Films with (100) faces: minimum direct gap and surface energy

For 16 films with (100) faces we calculated minimum direct gap and surface energy with PBE, using CP2K, and collected the results in the table.

```json
[
  {"crystal": "Sc5AlN6(100)", "crystal structure": "C2/m", "film": "14.2 Å", "minimum direct gap (eV)": 0.186, "surface energy (J/m²)": 2.61},
  {"crystal": "Lu2Si3N4O3(100)", "crystal structure": "P-42_1m", "film": "11.4 Å", "minimum direct gap (eV)": 1.492, "surface energy (J/m²)": 2.45},
  {"crystal": "MgSiN2(100)", "crystal structure": "Pna2_1", "film": "8.0 Å", "minimum direct gap (eV)": 2.184, "surface energy (J/m²)": 1.91},
  {"crystal": "Sc4InN5(100)", "crystal structure": "I4/m", "film": "10.8 Å", "minimum direct gap (eV)": 1.203, "surface energy (J/m²)": 1.48},
  {"crystal": "Si5Ge2C(100)", "crystal structure": "I-4", "film": "13.2 Å", "minimum direct gap (eV)": 0.470, "surface energy (J/m²)": 1.33},
  {"crystal": "HfO2(100)", "crystal structure": "P4_2/mnm", "film": "12.1 Å", "minimum direct gap (eV)": 4.012, "surface energy (J/m²)": 1.23},
  {"crystal": "SiO2(100)", "crystal structure": "rutile", "film": "8.5 Å", "minimum direct gap (eV)": 4.718, "surface energy (J/m²)": 1.10},
  {"crystal": "HfTiO4(100)", "crystal structure": "C2", "film": "7.3 Å", "minimum direct gap (eV)": 3.050, "surface energy (J/m²)": 0.97},
  {"crystal": "Al3AsP2(100)", "crystal structure": "Imm2", "film": "11.8 Å", "minimum direct gap (eV)": 1.417, "surface energy (J/m²)": 0.85},
  {"crystal": "AlGa4P5(100)", "crystal structure": "Imm2", "film": "7.8 Å", "minimum direct gap (eV)": 1.382, "surface energy (J/m²)": 0.79},
  {"crystal": "CaTa2O6(100)", "crystal structure": "P4_2/mnm", "film": "4.9 Å", "minimum direct gap (eV)": 3.555, "surface energy (J/m²)": 0.72},
  {"crystal": "CoSbS(100)", "crystal structure": "Pmn2_1", "film": "3.6 Å", "minimum direct gap (eV)": 0.282, "surface energy (J/m²)": 0.68},
  {"crystal": "TiO2(100)", "crystal structure": "P4_2/mnm", "film": "13.8 Å", "minimum direct gap (eV)": 2.170, "surface energy (J/m²)": 0.59},
  {"crystal": "ZnSnO3(100)", "crystal structure": "C2/m", "film": "18.9 Å", "minimum direct gap (eV)": 0.583, "surface energy (J/m²)": 0.59},
  {"crystal": "Sn4PbTe4Se(100)", "crystal structure": "I4mm", "film": "6.8 Å", "minimum direct gap (eV)": 0.637, "surface energy (J/m²)": 0.31},
  {"crystal": "Na3PSe4(100)", "crystal structure": "P-42_1c", "film": "18.4 Å", "minimum direct gap (eV)": 1.225, "surface energy (J/m²)": 0.27}
]
```

Of all entries, Sc5AlN6(100) has the highest surface energy (2.61 J/m²) and Na3PSe4(100) the lowest surface energy (0.27 J/m²). We see no clear relation between the surface energy and the minimum direct gap here. Of the crystals in the table, 4 contain nitrogen. Their mean surface energy is 2.11 J/m², and that of the others is 0.79 J/m².